### Debye temperature and elastic constant C13 of crystals of space group I4_1/a: calculated values

Listed below are 9 crystals of space group I4_1/a with their Debye temperature and elastic constant C13. These are calculated values, obtained with PET-OMAD-S in UPET 0.3.1.

| crystal | elastic Debye temperature (K) | C13 (GPa) |
|---|---|---|
| CaMoO4 | 405.7 | 49.28 |
| CaMoS4 | 253.0 | 32.34 |
| VPO4 | 631.8 | 136.05 |
| ZrHfO4 | 452.6 | 60.74 |
| WPbSe4 | 129.9 | 29.51 |
| CaMoSe4 | 172.6 | 29.36 |
| NiAu2O4 | 331.9 | 99.44 |
| SrMoS4 | 209.3 | 28.30 |
| MoPbO4 | 258.6 | 50.30 |

The elastic constant C13 and the Debye temperature tend to rise together: crystals with a higher elastic constant C13 mostly show a higher Debye temperature. An exception can be seen in WPbSe4, whose elastic constant C13 (29.51 GPa) is higher than that of SrMoS4 (28.30 GPa), while its Debye temperature (129.9 K) is lower than that of SrMoS4 (209.3 K).